12 crystals of space group P4/mmm are listed below with their elastic constant C13, elastic constant C11, transverse speed of sound and mean nearest-neighbour distance. All values were calculated with PET-OMat-S in UPET 0.3.1.

```
crystal    C13 (GPa)  C11 (GPa)  transverse speed of sound (km/s)  mean nearest-neighbour distance (Å)
In2NiSn        47.66         87                              0.95                               2.8693
Hf2AlCu        96.96        153                              2.07                               2.8441
LaGa5Pt        46.73        147                              2.37                               2.7697
Ag2PtIr       128.61        274                              1.63                               2.7407
Ti2RhRu       158.31        277                              2.72                               2.6773
MnGa2Ru       102.10        162                              2.32                               2.6166
CoRu          181.12        411                              3.52                               2.5776
Ga2Cu          68.67        108                              1.67                               2.5550
NbAl3Ni2      126.00        259                              3.71                               2.5549
HfRuN2        117.65        416                              3.22                               2.1990
Ba2TaAlO6     104.41        297                              3.72                               2.1537
CsYV2O6        94.26        232                              3.73                               2.1043
```

- Of all entries, In2NiSn shows the largest mean nearest-neighbour distance (2.8693 Å) and CsYV2O6 the smallest mean nearest-neighbour distance (2.1043 Å).
- Where the transverse speed of sound is higher, the mean nearest-neighbour distance is usually smaller.
- LaGa5Pt runs against this: its transverse speed of sound is higher than that of Ga2Cu (2.37 km/s against 1.67 km/s), yet its mean nearest-neighbour distance is larger (2.7697 Å against 2.5550 Å).